The table lists the defect formation energy, maximum shift of a host atom and outward shift of the neighbours of 9 point defects in crystals that contain niobium, which we calculate with PET-OMAD-S in UPET.

| crystal | crystal structure | defect | defect formation energy (eV) | max. shift of a host atom (Å) | mean outward shift of neighbours (Å) |
|---|---|---|---|---|---|
| Nb6AlGa | Pm-3 | Al-on-Ga antisite, cell of 32 atoms | 0.12 | 0.004 | 0.0 |
| Ti2Ta2NbC5 | Cm | Ti-on-Ta antisite (site 1 of 2), cell of 30 atoms | -0.53 | 0.019 | 0.0 |
| Nb3Ge | Pm-3n | Nb-on-Ge antisite, cell of 32 atoms | 0.16 | 0.029 | 0.0 |
| TaNbCN | R3m | Ta-on-Nb antisite, cell of 28 atoms | 0.03 | 0.032 | 0.0 |
| TiNbAl6 | Cmmm | Al-on-Ti antisite, cell of 32 atoms | 2.32 | 0.044 | 0.0 |
| BaSrZrNbO6 | F-43m | Zr-on-Sr antisite, cell of 40 atoms | 5.74 | 0.047 | 0.0 |
| NbSiC2 | P3m1 | C vacancy (next to 4 Nb), cell of 31 atoms | 0.63 | 0.193 | -0.2 |
| Nb2PtRu | P4/mmm | Nb-on-Pt antisite, cell of 32 atoms | 1.06 | 0.244 | 0.1 |
| NbAsP | C2/m | Nb-on-P antisite, cell of 36 atoms | 1.82 | 0.269 | 0.2 |

The Ti-on-Ta antisite in Ti2Ta2NbC5 gives the lowest defect formation energy we find in this table, -0.53 eV, while the Zr-on-Sr antisite in BaSrZrNbO6 gives the highest defect formation energy, 5.74 eV. The maximum shift of a host atom tends to rise with the defect formation energy: where the defect formation energy is higher, the maximum shift of a host atom is mostly larger too.

The tendency does not hold for the Al-on-Ti antisite in TiNbAl6 and the C vacancy in NbSiC2. Although the Al-on-Ti antisite in TiNbAl6 has the higher defect formation energy of the two, 2.32 eV against 0.63 eV, its maximum shift of a host atom of 0.044 Å is smaller than the 0.193 Å of the C vacancy in NbSiC2. Averaged over the 3 crystals that contain carbon, the defect formation energy is 0.04 eV, against 1.87 eV for the remaining crystals. The defects carry no charge, and the energies assume exchange of atoms with the pure elements.